**Computed band gaps of selected crystals that contain indium**

For 8 crystals that contain indium, the band gaps were calculated with LDA using CP2K 2026.2, and the results are collected in the table below. Each crystal structure was first relaxed with PBEsol, and the calculations were then performed on the relaxed structures. No calculation was needed for the mean atomic mass, which is obtained from the formula.

| crystal | structure | mean atomic mass (u) | band gap (eV) |
|---|---|---|---|
| CsInTe3 | P2_1/c | 126.11 | 0.9 |
| Al3Ga2InN6 | P3m1 | 34.94 | 1.3 |
| AlIn2N3 | P3m1 | 49.77 | 0.2 |
| In3SbP2 | I-4m2 | 88.03 | 0.0 |
| GaIn3Cu4O8 | P2/m | 49.77 | 0.3 |
| Y2GaInO6 | R3 | 45.83 | 2.7 |
| Zn3AlInO6 | R3m | 39.45 | 1.3 |
| Al2GaInP4 | R3m | 45.30 | 1.1 |

On the whole, the mean atomic mass is lower where the band gap is larger. CsInTe3 and AlIn2N3 go against this tendency. The band gap is larger for CsInTe3 (0.9 eV) than for AlIn2N3 (0.2 eV), whereas the mean atomic mass of CsInTe3, 126.11 u, is higher than that of AlIn2N3, 49.77 u.